### Work function, mean nearest-neighbour distance and surface energy in a set of films with (110) faces

This section reports calculated work function, mean nearest-neighbour distance and surface energy for 9 films with (110) faces. All values come from PBE calculations carried out in Quantum ESPRESSO 7.5.

```
crystal        crystal structure    film  work function (eV)  mean nearest-neighbour distance (Å)  surface energy (J/m²)
ZnO(110)               rock salt  13.8 Å               5.143                                2.103                  1.377
YN(110)                rock salt   5.2 Å               2.797                                2.374                  2.495
Fe3Si(110)                 Fm-3m   4.0 Å               4.674                                2.403                  2.168
NbP(110)                  I4_1md   8.3 Å               3.938                                2.481                  2.171
CoNiCuIr(110)               Pmm2   6.4 Å               5.109                                2.526                  1.883
TiPd(110)                   Pmma   9.6 Å               4.095                                2.613                  1.768
Mo(110)                      bcc   6.7 Å               4.736                                2.668                  2.921
InBi(110)            zinc blende  19.3 Å               4.138                                2.956                  0.259
In(110)                      fcc   6.8 Å               3.914                                3.280                  0.368
```

The largest work function in the table belongs to ZnO(110) (5.143 eV). The smallest work function belongs to YN(110) (2.797 eV). In this table the mean nearest-neighbour distance and the work function vary without any obvious connection to one another. NbP(110) and CoNiCuIr(110) have almost the same mean nearest-neighbour distance (2.481 Å and 2.526 Å) but a clearly different work function (3.938 eV and 5.109 eV).